Computed minimum optical phonon frequency, minimum direct gap, bulk modulus and longitudinal speed of sound for crystals of space group P2/m

Using PBEsol as implemented in VASP, we computed the minimum optical phonon frequency, minimum direct gap, bulk modulus and longitudinal speed of sound of 11 crystals of space group P2/m. The table below summarizes these values.

```
crystal    min. optical phonon at Γ (cm⁻¹)  minimum direct gap (eV)  bulk modulus (GPa)  longitudinal speed of sound (km/s)
GaInAg2O4                            70.69                      0.4               137.6                                 5.1
Mg4TiSnO8                           -99.73                      2.8               145.5                                 7.8
ScInCu2O4                            39.59                      1.4               139.5                                 5.9
Y2ScInN4                            102.84                      0.7               179.7                                 7.2
MgAlSe2I                             39.07                      1.4                33.9                                 3.7
Y3Sc2AlN6                            53.32                      0.1               185.6                                 8.1
YSc2InN4                            113.32                      0.7               190.0                                 7.8
YScIn2N4                            106.04                      2.1               183.1                                 6.8
Mg4ZnCdO6                           108.99                      2.5               159.4                                 7.3
YSc2GaN4                            -87.81                      0.4               191.1                                 8.0
YSc2AlN4                            -88.98                      0.2               200.8                                 9.0
```

The longitudinal speed of sound ranges from 3.7 km/s for MgAlSe2I up to 9.0 km/s for YSc2AlN4. In general, the longitudinal speed of sound is higher where the bulk modulus is higher, although the trend is not strict. The trend does not hold for YScIn2N4 and Mg4TiSnO8. Although the bulk modulus of YScIn2N4, 183.1 GPa, is higher than that of Mg4TiSnO8, 145.5 GPa, its longitudinal speed of sound is lower, at 6.8 km/s against 7.8 km/s. Along YSc2AlN4 9.0 km/s, YSc2GaN4 8.0 km/s, YSc2InN4 7.8 km/s, a series in which a single element moves down its group, the longitudinal speed of sound decreases step by step. Of the entries, 6 crystals contain yttrium, and their mean longitudinal speed of sound is 7.8 km/s, whereas the remaining crystals average 6.0 km/s.

As is customary, imaginary phonon frequencies are reported here as negative values, and a structure that shows one is not stable in the form considered. The calculations do not establish that every crystal listed here can be made, and a few of them exist only on paper.